This table contains calculated band gap, lattice parameter a and density for 11 crystals of space group P4_2/mcm. Method: PBEsol. Program: VASP.

| crystal | band gap (eV) | a (Å) | density (g/cm³) |
|---|---|---|---|
| KTaF6 | 6.4 | 5.2727 | 4.09 |
| KNbF6 | 5.6 | 5.2614 | 3.03 |
| KSbF6 | 5.0 | 5.2465 | 3.38 |
| KBiF6 | 3.0 | 5.4074 | 4.21 |
| LaAl2BiO6 | 2.8 | 5.3086 | 7.70 |
| ScAl2BiO6 | 2.5 | 5.2134 | 6.67 |
| Cs2TiAg2S4 | 1.4 | 5.9330 | 4.56 |
| Y2O3 | 0.5 | 5.3061 | 4.81 |
| Sc2O3 | 0.5 | 4.9834 | 3.54 |
| ZrWC | 0.0 | 5.5207 | 12.17 |
| Bi2O3 | 0.0 | 5.4438 | 9.25 |

Mean band gap: 5.0 eV for the 4 crystals that contain potassium, 1.1 eV for the rest. The table shows a tendency for the band gap to be smaller in crystals whose density is higher. The tendency does not hold in every case. Compare LaAl2BiO6 and Sc2O3: the former has the higher density (7.70 g/cm³ against 3.54 g/cm³), but its band gap is larger (2.8 eV against 0.5 eV). Density: 4.09 g/cm³ (KTaF6) against 3.38 g/cm³ (KSbF6). Band gap: 6.4 eV (KTaF6) against 5.0 eV (KSbF6). Here too the density of KTaF6 is higher and its band gap is larger, contrary to the tendency.

Band gaps calculated with PBEsol are usually smaller than measured ones.